Calculations with r2SCAN+D3(BJ)-ATM in the unnamed code give the elastic constant C11, Poisson's ratio, shear modulus and bulk modulus of 7 crystals that contain indium. The table collects the results.

| crystal | structure | C11 (GPa) | Poisson's ratio | shear modulus (GPa) | bulk modulus (GPa) |
|---|---|---|---|---|---|
| ScInO3 | R3c | 313 | 0.3180 | 77 | 185.1 |
| InP | zinc blende | 100 | 0.2902 | 34 | 70.5 |
| InAs | zinc blende | 85 | 0.2910 | 29 | 59.8 |
| ScInN2 | P3m1 | 234 | 0.3450 | 50 | 144.5 |
| Ga3InTe2Se2 | P3m1 | 78 | 0.2429 | 16 | 25.5 |
| InSb | zinc blende | 66 | 0.2855 | 23 | 45.6 |
| InBPN | P3m1 | 259 | 0.2603 | 80 | 140.3 |

The Poisson's ratio reaches its maximum for ScInN2 and its minimum for Ga3InTe2Se2. The two values are 0.3450 and 0.2429. A trend is visible. Crystals with a higher bulk modulus mostly show a higher Poisson's ratio.

Not every pair follows this. InBPN has a bulk modulus of 140.3 GPa, and InAs one of 59.8 GPa. The Poisson's ratio of InBPN is lower, however, at 0.2603 compared with 0.2910. A single element changes in the series InP 0.2902, InAs 0.2910, InSb 0.2855, each time to the one below it. The Poisson's ratio rises at some steps and falls at others.